Crystals that contain oxygen and their calculated volume per atom and band gap

Using SIESTA at the RPBE level, the volume per atom and band gap were computed for 10 crystals that contain oxygen, and the table below reports them. Unlike the other columns, the mean atomic mass comes from the formula of each crystal rather than from the calculations.

```
crystal    structure  volume per atom (Å³)  mean atomic mass (u)  band gap (eV)
Ti2O3           R-3c                10.792                    29            0.0
GeO2          P3_221                14.853                    35            2.8
TiTaO4          Cmmm                11.654                    49            0.0
TaVO4         P2_1/c                11.473                    49            0.0
SrSnO3        I4/mcm                14.326                    51            1.2
Ba2ZrTiO6       Amm2                14.520                    51            2.2
ZrHfO4          Pban                11.752                    56            4.2
ZrHfO4        Pmc2_1                21.587                    56            4.1
ZrTiPb2O6       P4mm                15.021                    65            2.5
TaIrO4        P2_1/c                11.794                    73            0.3
```

Comparing the columns shows that a larger band gap mostly accompanies a larger volume per atom, even if the pattern has exceptions. One exception is Ba2ZrTiO6 compared with ZrHfO4 (Pban). Although the volume per atom of Ba2ZrTiO6 is larger, at 14.520 Å³ against 11.752 Å³, its band gap of 2.2 eV is smaller than the 4.2 eV of ZrHfO4 (Pban). If the crystals that contain zirconium are taken separately, their 4 values of band gap average 3.2 eV, whereas the others average 0.7 eV.